This table covers 11 films with (10-10) faces that contain nitrogen. For each, it gives the surface energy and mean nearest-neighbour distance, calculated with SevenNet-0 in SevenNet.

```
crystal         crystal structure    film  surface energy (J/m²)  mean nearest-neighbour distance (Å)
GaN(10-10)               wurtzite  11.2 Å                  1.487                                 1.91
Ti3CN2(10-10)               P-3m1   5.2 Å                  2.692                                 1.94
Ta2NbN3(10-10)              P-62m   4.5 Å                  1.914                                 2.03
Sc2AlN3(10-10)              P-3m1  10.8 Å                  2.540                                 2.05
Sc2InN3(10-10)              P-3m1   8.4 Å                  2.166                                 2.09
HfWN2(10-10)                P-3m1   5.0 Å                  0.577                                 2.11
Re2N(10-10)              P6_3/mmc   7.4 Å                  1.468                                 2.12
YSc2N3(10-10)               P-3m1  11.3 Å                  2.424                                 2.15
Zr2NbN3(10-10)              P-3m1  11.0 Å                  1.850                                 2.18
Zr3CN2(10-10)               P-3m1   8.5 Å                  2.230                                 2.18
Hf2CN(10-10)                P-3m1  11.0 Å                  2.005                                 2.26
```

The mean nearest-neighbour distance does not follow the surface energy in any clear way here. The mean surface energy is 2.377 J/m² among the 3 crystals that contain scandium and 1.778 J/m² among the remaining ones.